## Calculated mean nearest-neighbour distance and density for crystals that contain sodium

The table below lists the mean nearest-neighbour distance and density of 12 crystals that contain sodium, calculated with PET-OMAD-S in UPET 0.3.1. The mean atomic mass is given by the formula alone, so it is not a calculated result.

| crystal | mean atomic mass (u) | mean nearest-neighbour distance (Å) | density (g/cm³) |
|---|---|---|---|
| NaSi2N3 (Cmc2_1) | 20 | 1.8306 | 3.153 |
| NaGaO2 (Pna2_1) | 31 | 1.9589 | 3.900 |
| Na3IO (Pm-3m) | 42 | 2.5315 | 3.442 |
| NaZn3 (Cu3Au type) | 55 | 2.8721 | 5.430 |
| NaLiGa2Se4 (C222_1) | 61 | 2.4639 | 3.959 |
| BaNaInP2 (P-4m2) | 67 | 2.9721 | 3.279 |
| NaLiCu2Te2 (P-3m1) | 69 | 2.7383 | 5.565 |
| NaLiTe2 (P3m1) | 71 | 2.9593 | 4.264 |
| NaLiSb2Se4 (Pmm2) | 74 | 2.7924 | 5.097 |
| NaBiS2 (P4/mmm) | 74 | 2.7438 | 5.511 |
| Cs2NaScBr6 (Fm-3m) | 81 | 2.9007 | 4.074 |
| NaHg2 (cubic Laves) | 141 | 3.1559 | 9.370 |

Crystals with a higher mean atomic mass mostly have a higher density as well. Cs2NaScBr6 and NaLiCu2Te2 go against this. The mean atomic mass of Cs2NaScBr6 is higher (81 u against 69 u), but its density is lower than that of NaLiCu2Te2 (4.074 g/cm³ against 5.565 g/cm³). The larger volume per atom of Cs2NaScBr6 accounts for its lower density. It is 33.14 Å³, against 20.50 Å³ for NaLiCu2Te2, which more than makes up for the heavier atoms of Cs2NaScBr6. Of all the crystals here, NaHg2 has the highest density (9.370 g/cm³), while NaSi2N3 has the lowest (3.153 g/cm³).